# Density and volume per atom for a set of crystals that contain selenium

Here we collect calculated values of the density and volume per atom for 8 crystals that contain selenium. Every value comes from MN15 calculations run in VASP.

```json
[
  {"crystal": "InAgTeSe", "structure": "I2_12_12_1", "density (g/cm³)": 5.9, "volume per atom (Å³)": 30.38},
  {"crystal": "AgBiSe2", "structure": "R3m", "density (g/cm³)": 6.8, "volume per atom (Å³)": 28.99},
  {"crystal": "InAgSe2", "structure": "I-42d", "density (g/cm³)": 5.7, "volume per atom (Å³)": 27.64},
  {"crystal": "MgSe", "structure": "wurtzite", "density (g/cm³)": 3.2, "volume per atom (Å³)": 26.49},
  {"crystal": "AlCd2AgSe4", "structure": "I-42m", "density (g/cm³)": 5.3, "volume per atom (Å³)": 26.34},
  {"crystal": "AlCd2AuSe4", "structure": "I-42m", "density (g/cm³)": 6.1, "volume per atom (Å³)": 26.13},
  {"crystal": "LiAlCd2Se4", "structure": "I-42m", "density (g/cm³)": 4.6, "volume per atom (Å³)": 25.69},
  {"crystal": "ZrSeO", "structure": "P4/nmm", "density (g/cm³)": 7.0, "volume per atom (Å³)": 14.64}
]
```

Across the table, the volume per atom does not follow the density in any clear way. Recall that density equals mean atomic mass over volume per atom. For a mass in u and a volume in Å³, the factor 1.6605 converts the result to g/cm³. The mean volume per atom is 28.34 Å³ among the 4 crystals that contain silver and 23.24 Å³ among those that do not.